This table gives the surface energy and mean nearest-neighbour distance of 17 films that contain aluminium. All values were calculated with PET-MAD-S 1.6 using UPET.

```
crystal             crystal structure    film  surface energy (J/m²)  mean nearest-neighbour distance (Å)
Al4Cu(001)                       Immm   7.0 Å                  1.137                               2.6874
Al5As2P3(100)                    Imm2   3.9 Å                  0.733                               2.3164
LiAlS2(11-20)                    P3m1   9.4 Å                  0.343                               2.2207
AlGaPN(11-20)                     R3m   5.3 Å                  0.828                               1.9687
AlAg(11-20)                   WC type  10.2 Å                  1.048                               2.7310
AlP(110)                  zinc blende   3.9 Å                  0.789                               2.2874
Al2BAs3(11-20)                   P3m1   7.6 Å                  0.698                               2.2395
Al2Cu(100)                       C2/m   8.0 Å                  1.256                               2.5389
AlGa2As2P(010)                   Imm2   6.0 Å                  0.829                               2.3931
AlAs(110)                 zinc blende   4.0 Å                  0.674                               2.3898
AlGaS3(010)                        Cc   9.6 Å                  0.561                               2.2264
Al2O3(001)                       C2/m   5.5 Å                  1.161                               1.7441
Al3Ga2Sb4As(11-20)                R3m   8.7 Å                  0.618                               2.5841
TiAlPdAs(100)                  Pmn2_1   3.6 Å                  1.149                               2.4231
ZnAlPd4(100)                   Pmn2_1   8.1 Å                  1.604                               2.5269
Al2CS(11-20)                      R3m   6.9 Å                  1.297                               1.9857
MgAl2(100)                       Cmcm   6.2 Å                  0.955                               2.8449
```

I could not identify a clear trend linking the surface energies to the mean nearest-neighbour distances in this set.